## Films with (001) faces that contain silicon: electron affinity, band gap and ionisation energy

This table contains 7 films with (001) faces that contain silicon. Their electron affinity, band gap and ionisation energy were computed with PBE in Quantum ESPRESSO. The geometries were taken from an earlier relaxation with PBEsol.

| crystal | crystal structure | film | electron affinity (eV) | band gap (eV) | ionisation energy (eV) |
|---|---|---|---|---|---|
| Zr3Si3Se4O8(001) | – | 8 Å, Se at the surface | 4.4 | 0.32 | 4.72 |
| Si(001) | diamond | 5.4 Å, H-capped | 3.4 | 2.01 | 5.39 |
| Zr3Si3S4O8(001) | – | 8 Å, S at the surface | 4.7 | 1.26 | 5.96 |
| SiGeO4(001) | P2_1/c | 7.0 Å | 4.1 | 2.99 | 7.13 |
| ZrSiO4(001) | – | 8 Å, O at the surface | 3.2 | 4.17 | 7.38 |
| Al2SiO5(001) | Cmcm | 9.1 Å | 2.7 | 5.22 | 7.91 |
| SiO2(001) | rutile | 5.4 Å | 3.7 | 4.27 | 7.94 |

The band gap ranges from 0.32 eV for Zr3Si3Se4O8(001) to 5.22 eV for Al2SiO5(001). A higher ionisation energy is in general accompanied by a larger band gap. An exception is formed by Zr3Si3S4O8(001) and Si(001): Zr3Si3S4O8(001) has the higher ionisation energy (5.96 eV against 5.39 eV), yet its band gap is smaller (1.26 eV against 2.01 eV).